We computed the refractive index, band gap and volume per atom of 11 crystals that contain aluminium at the PBE level in the unnamed code, and the table gathers the values. We include the mean atomic mass for reference. It is obtained from the formula, not computed.

```
crystal,long-wavelength refractive index,mean atomic mass (u),band gap (eV),volume per atom (Å³)
ScAl3Ga2N6 (P3m1),2.34,29.1,2.817,11.7
Al2InAs2P (Imm2),3.19,58.3,1.305,24.3
K4Na2Al2As3P (Cm),2.55,42.7,1.130,27.4
AlCuO2 (P6_3/mmc),2.36,30.6,1.821,10.2
Al2BN3 (Cmc2_1),2.18,17.8,4.673,8.9
K4Na2Al2AsP3 (Cm),2.47,35.3,1.369,26.3
YAlO3 (Pnma),2.03,32.8,5.653,10.4
K2NaAlAsP (Ima2),2.51,39.0,1.243,26.9
Al3Ga2InN6 (P1),2.34,34.9,2.232,11.8
NaAlO2 (R-3m),1.73,20.5,4.746,9.8
ZnAl2Se4 (I-4),2.51,62.2,2.150,24.8
```

- As a rule, though not a strict one, the band gap decreases as the refractive index increases.
- One departure concerns ZnAl2Se4 and K4Na2Al2AsP3. With 2.51, ZnAl2Se4 has a higher refractive index than K4Na2Al2AsP3 with 2.47, but its band gap is larger: 2.150 eV compared with 1.369 eV.
- Of all the entries, Al2InAs2P reaches the highest refractive index (3.19), while NaAlO2 has the lowest refractive index (1.73).